Crystals of space group Pmmn compared by lattice parameter b, density and lattice parameter a

The table lists lattice parameter b, density and lattice parameter a for 6 crystals of space group Pmmn, calculated at the vdW-DF-C09 level with SIESTA 5.4.2. The mean atomic mass is not a calculated result but follows from the formula.

| crystal | b (Å) | density (g/cm³) | a (Å) | mean atomic mass (u) |
|---|---|---|---|---|
| CrClO | 3.8300 | 3.721 | 3.170 | 34.48 |
| ZrTiC2 | 4.5257 | 5.914 | 3.183 | 40.78 |
| TiBrN | 3.9230 | 4.464 | 3.344 | 47.26 |
| HfTiN2 | 5.2744 | 10.067 | 3.040 | 63.59 |
| HfVN2 | 5.2990 | 10.713 | 2.968 | 64.36 |
| ZrHfN2 | 5.4441 | 10.548 | 3.152 | 74.43 |

Where the lattice parameter b is larger, the density is usually higher too. An exception is ZrHfN2: its lattice parameter b is larger than that of HfVN2 (5.4441 Å against 5.2990 Å), yet its density is lower (10.548 g/cm³ against 10.713 g/cm³).